### Calculated density of states near the Fermi level and Fermi velocity for elemental crystals

The table listed the density of states near the Fermi level and Fermi velocity of 16 elemental crystals, calculated with MS2 in GPAW. The crystal structures had been relaxed beforehand with PBEsol.

```
crystal        DOS within 0.2 eV of the Fermi level (states/eV per atom)  mean Fermi velocity (×10⁵ m/s)
Lu (hcp)                                                            1.61                             3.1
Ta (bcc)                                                            1.30                             6.1
Ni (fcc)                                                            1.09                             3.8
Ru (fcc)                                                            1.03                             7.0
Ti (hcp)                                                            0.88                             3.1
Co (bcc)                                                            0.86                             5.2
Ni (bcc)                                                            0.83                             5.1
Fe (bcc)                                                            0.80                             4.8
Hf (hcp)                                                            0.75                             3.8
Os (hcp)                                                            0.56                             8.1
Sb (Pm-3m)                                                          0.47                            16.0
Al (hcp)                                                            0.40                            15.2
Cu (fcc)                                                            0.30                            11.0
Ag (hcp)                                                            0.29                            12.8
Au (fcc)                                                            0.28                            13.6
Ag (P6_3/mmc)                                                       0.27                            13.7
```

The table showed a tendency for crystals of higher Fermi velocity to have a lower density of states near the Fermi level. An exception was Ru: its Fermi velocity of 7.0 ×10⁵ m/s was higher than the 3.8 ×10⁵ m/s of Hf, yet its density of states near the Fermi level, 1.03 states/eV per atom, was higher than that of Hf, 0.75 states/eV per atom.